### Results for crystals of the CsCl type: density and lattice parameter a

For 13 crystals of the CsCl type, density and lattice parameter a were calculated with HSE06 in VASP 6.6.1. The table sums up what came out. The average atomic mass needs no calculation of this kind, since the formula fixes it.

| crystal | mean atomic mass (u) | density (g/cm³) | a (Å) |
|---|---|---|---|
| CsAu | 164.94 | 6.5 | 4.39 |
| RbAu | 141.22 | 6.2 | 4.22 |
| SnTe | 123.16 | 7.1 | 3.87 |
| CuI | 95.22 | 6.2 | 3.72 |
| PbS | 119.63 | 8.5 | 3.61 |
| AgCl | 71.66 | 5.9 | 3.43 |
| HfGe | 125.56 | 11.1 | 3.35 |
| TiSe | 63.42 | 6.5 | 3.18 |
| SnO | 67.35 | 7.5 | 3.09 |
| BAs | 42.87 | 6.0 | 2.88 |
| HfN | 96.25 | 14.8 | 2.78 |
| MnO | 35.47 | 5.7 | 2.75 |
| ZnO | 40.69 | 7.3 | 2.65 |

CsAu comes out on top for lattice parameter a with 4.39 Å, while ZnO sits at the bottom with 2.65 Å. In most cases a larger lattice parameter a goes along with a higher mean atomic mass. The trend breaks for CuI and HfGe. With 3.72 Å against 3.35 Å, the lattice parameter a of CuI is larger, while its mean atomic mass of 95.22 u is lower than the 125.56 u of HfGe. If we split the table, the 3 crystals that contain oxygen come to 2.83 Å on average for lattice parameter a, and the remaining ones to 3.54 Å. Close lattice parameter a values do not guarantee close mean atomic mass values. HfN and MnO sit at 2.78 Å and 2.75 Å for lattice parameter a, but at 96.25 u and 35.47 u for mean atomic mass.